# Crystals of space group Cmcm: calculated bulk moduli

The table lists the bulk moduli of 11 crystals of space group Cmcm, calculated with r2SCAN in the unnamed code. The column of mean atomic mass is derived from the chemical formula alone.

\begin{tabular}{lrr}
\hline
crystal & bulk modulus (GPa) & mean atomic mass (u) \\
\hline
ScSi & 107 & 37 \\
Ca3SnH2 & 38 & 40 \\
ZrSi2 & 127 & 49 \\
YSi & 93 & 58 \\
Ga & 56 & 70 \\
WAlB & 243 & 74 \\
WB & 360 & 97 \\
LaNi & 53 & 99 \\
LuSi & 101 & 102 \\
LaRh & 77 & 121 \\
HfPt & 186 & 187 \\
\hline
\end{tabular}

A clear connection between the bulk modulus and the mean atomic mass is not apparent in these data. For WB, a bulk modulus of 360 GPa is obtained, the highest in the table. The lowest, 38 GPa, is obtained for Ca3SnH2.